**Crystals that contain germanium, calculated densities of states near the Fermi level**

Using GPAW with PBEsol, we computed the densities of states near the Fermi level of 9 crystals that contain germanium. The table gives the values. The structures used here had been relaxed beforehand with PBE. The mean atomic mass was not a result of the calculations. It follows from the formula.

```
crystal	structure	mean atomic mass (u)	DOS within 0.2 eV of the Fermi level (states/eV per atom)
GeSn	I-4m2	95.67	0.46
GePbSe4	Cmmm	99.29	0.83
Ni3IrSi2Ge2	I4mm	71.22	0.24
Si3GeSnC3	P3m1	38.95	0.16
Ge2Sn3C	P3m1	85.57	0.30
Al3Ni5Ge2	P4/mmm	51.97	0.42
Si6GePb	P3m1	56.04	0.15
NiPtSiGe	Pmn2_1	88.62	0.28
Ni3PdGe4	Pm	71.63	0.34
```

On the whole, the mean atomic mass tended to be higher where the density of states near the Fermi level was higher. The trend did not hold for Al3Ni5Ge2 and NiPtSiGe: Al3Ni5Ge2 had the higher density of states near the Fermi level (0.42 states/eV per atom, against 0.28 states/eV per atom for NiPtSiGe), but its mean atomic mass, 51.97 u, was lower than that of NiPtSiGe, 88.62 u. The density of states near the Fermi level was highest for GePbSe4 (0.83 states/eV per atom) and lowest for Si6GePb (0.15 states/eV per atom). The mean density of states near the Fermi level was 0.21 states/eV per atom among the 4 crystals that contain silicon and 0.47 states/eV per atom among the rest.